The minimum direct gap and effective electron mass of 12 crystals that contain oxygen follow. They were calculated with VASP, using revPBE. Before these calculations, the structures were relaxed with PBEsol. The mass column needs no calculation. The formula fixes it.

| crystal | structure | mean atomic mass (u) | minimum direct gap (eV) | electron mass (mₑ) |
|---|---|---|---|---|
| Sc2SiGeO7 | Cm | 27.5 | 4.72 | 2.401 |
| GeSn3O8 | P2 | 46.4 | 1.39 | 0.184 |
| TiO2 | P2_1/c | 26.6 | 2.32 | 1.919 |
| Si3GeO8 | P2 | 23.7 | 4.36 | 0.419 |
| Zr3GeO8 | P-43m | 39.5 | 4.20 | 2.209 |
| Al2SiGeO7 | Cm | 24.2 | 3.83 | 0.456 |
| SiO2 | C222_1 | 20.0 | 5.85 | 0.555 |
| KYPdO3 | Imm2 | 47.1 | 0.95 | 0.486 |
| SiGe2SnO8 | Cmm2 | 35.0 | 1.86 | 0.260 |
| SrCaHf2O6 | P4/mmm | 58.1 | 4.10 | 0.499 |
| NaAuRe2O8 | I-4 | 60.0 | 1.30 | 0.749 |
| Y2Si2O7 | P2_1/m | 31.5 | 5.61 | 0.490 |

SiO2 has the largest minimum direct gap in the table, 5.85 eV. KYPdO3 has the smallest minimum direct gap, 0.95 eV. The minimum direct gap and the mean atomic mass tend to move in opposite directions. A larger minimum direct gap usually comes with a lower mean atomic mass. Compare Zr3GeO8 and TiO2. The minimum direct gap of Zr3GeO8 is larger: 4.20 eV against 2.32 eV. But its mean atomic mass is higher: 39.5 u against 26.6 u. SrCaHf2O6 is also an exception. Its minimum direct gap is larger than that of SiGe2SnO8, 4.10 eV against 1.86 eV. Yet its mean atomic mass is higher: 58.1 u against 35.0 u. Of the crystals listed, 6 contain silicon. Mean minimum direct gap: 4.37 eV. Mean for the remainder: 2.38 eV.